The following table brings together 6 point defects in crystals that contain silicon, with outward shift of the neighbours and defect formation energy for each, as calculated with PET-OMat-S in the program UPET.

```
crystal,crystal structure,defect,mean outward shift of neighbours (Å),defect formation energy (eV)
TaWSi2C4,P3m1,"C vacancy (next to 3 Ta and 1 W), cell of 31 atoms",-0.2,0.253
LaYPt4Si4,Cmmm,"Pt vacancy (site 1 of 2), cell of 29 atoms",-0.1,2.899
SiGe,Amm2,"Si vacancy (next to 3 Ge and 1 Si), +1.5% biaxial strain in the (10-10) plane, cell of 31 atoms",-0.1,2.708
TaSi2,P6_422,"Ta vacancy, cell of 26 atoms",-0.1,2.282
W4Si5Ge3,Amm2,"Si-on-W antisite (next to 2 Ge and 8 Si), cell of 24 atoms",0.0,4.170
Al2SiO5,Pnma,"Al vacancy (4-fold site), cell of 31 atoms",0.1,12.434
```

Of all the crystals listed, the Al vacancy in Al2SiO5 has the highest defect formation energy, namely 12.434 eV, and the C vacancy in TaWSi2C4 the lowest, namely 0.253 eV. In most cases, the crystals with the higher defect formation energy are also the ones with the larger outward shift of the neighbours. Each defect is neutral, and its energy is given for atoms traded with the pure elements.